# Computed Poisson's ratio, Young's modulus, longitudinal speed of sound and Debye temperature for crystals of three elements

This table brings together 16 crystals of three elements and reports their Poisson's ratio, Young's modulus, longitudinal speed of sound and Debye temperature, which we compute with PET-MAD-S 1.6 in UPET 0.3.1.

| crystal | Poisson's ratio | Young's modulus (GPa) | longitudinal speed of sound (km/s) | elastic Debye temperature (K) |
|---|---|---|---|---|
| HfTi2N3 (P-3m1) | 0.2393 | 368.82 | 7.14 | 635 |
| Al4AsP3 (Pmm2) | 0.2503 | 114.19 | 7.11 | 491 |
| LiZnN (P-43m) | 0.2107 | 186.85 | 6.64 | 614 |
| HfWO4 (P4/mmm) | 0.2749 | 370.60 | 6.39 | 543 |
| TiNbSi2 (Pmmm) | 0.3194 | 151.43 | 6.33 | 439 |
| Ti4Si3Ge (P2/m) | 0.3600 | 108.41 | 6.12 | 390 |
| Sc8TeSe7 (C2/m) | 0.2634 | 121.45 | 5.40 | 367 |
| BaSrF4 (P4/mmm) | 0.2892 | 83.10 | 4.84 | 334 |
| YCd2Ge2 (P-3m1) | 0.2986 | 78.67 | 4.01 | 250 |
| CaSn3Se4 (Pm-3m) | 0.2770 | 68.86 | 4.01 | 246 |
| Sn4Se5S3 (Cm) | 0.2543 | 61.45 | 3.78 | 243 |
| La3ScN (Pm-3m) | 0.2955 | 58.69 | 3.66 | 218 |
| Rb2ClF (P4/mmm) | 0.2487 | 30.67 | 3.46 | 212 |
| ZnCd2Te3 (Cm) | 0.3283 | 41.57 | 3.29 | 173 |
| AgSbS (Pnma) | 0.4039 | 24.64 | 3.18 | 144 |
| SnPb6Te7 (R-3m) | 0.2750 | 51.86 | 2.92 | 165 |

Crystals with a higher Young's modulus tend to have a higher Debye temperature as well. Compare SnPb6Te7 with Rb2ClF: the Young's modulus of SnPb6Te7, 51.86 GPa, exceeds that of Rb2ClF, 30.67 GPa, yet the Debye temperature of SnPb6Te7, 165 K, is lower than the 212 K of Rb2ClF.